### Young's modulus and maximum zone-centre phonon frequency without LO shift of crystals of three elements

Below are the Young's modulus and maximum zone-centre phonon frequency without LO shift of 8 crystals of three elements. The values come from LDA calculations done in VASP, not from measurement.

```
crystal,Young's modulus (GPa),"max. phonon at Γ, no LO shift (cm⁻¹)"
Si2CO6 (C2),146.82,1182
Si3Ge3N8 (C2),320.20,926
TaSi2C3 (I-4m2),221.17,801
AlBAs2 (R3m),151.93,639
Mg3Zn2O5 (C2/m),271.95,569
NaSbF4 (R-3m),73.31,444
Zn5TeS4 (I-4m2),88.65,327
Na2Zn3Te4 (P-43m),21.12,279
```

Si2CO6 has the highest maximum zone-centre phonon frequency without LO shift in the table, 1182 cm⁻¹, and Na2Zn3Te4 the lowest, 279 cm⁻¹. In most cases, the crystal with the higher Young's modulus also has the higher maximum zone-centre phonon frequency without LO shift. Compare Mg3Zn2O5 and Si2CO6: Mg3Zn2O5 has a higher Young's modulus, 271.95 GPa against 146.82 GPa, and still its maximum zone-centre phonon frequency without LO shift of 569 cm⁻¹ is lower than the 1182 cm⁻¹ of Si2CO6.